Here are 11 crystals of three elements. For each one the table gives the elastic constant C44, elastic constant C12 and density. These are calculated values, from rigid-ion Morse runs in LAMMPS.

| crystal | structure | C44 (GPa) | C12 (GPa) | density (g/cm³) |
|---|---|---|---|---|
| MgCoO2 | R3m | 27.6 | 95.9 | 3.96 |
| GeSnO4 | F-43m | 32.0 | 86.1 | 2.86 |
| Ca3ZnO4 | Pm-3m | 52.6 | 52.6 | 4.04 |
| Mg2GeO4 | I-42d | 60.3 | 80.8 | 3.56 |
| Zn2GeO4 | I-42d | 67.9 | 101.2 | 5.27 |
| Mn2SiO4 | spinel | 79.7 | 96.2 | 4.54 |
| Ca4ZnO5 | R-3m | 83.4 | 103.9 | 4.00 |
| Mg2SnO4 | spinel | 91.1 | 135.9 | 4.73 |
| SiGeO4 | I-4m2 | 128.1 | 229.6 | 4.76 |
| Sc4Zr3O12 | R-3 | 141.5 | 170.4 | 4.65 |
| ZrTiO4 | R-3m | 226.3 | 169.1 | 5.34 |

Of all the crystals here, ZrTiO4 has the highest density: 5.34 g/cm³. At the other end sits GeSnO4, with 2.86 g/cm³. Compare the elastic constant C44 with the density. In most cases the crystal whose elastic constant C44 is higher also has the higher density. Sc4Zr3O12 is an exception. Its elastic constant C44 is higher than that of Zn2GeO4 (141.5 GPa against 67.9 GPa). Yet its density is lower: 4.65 g/cm³ against 5.27 g/cm³.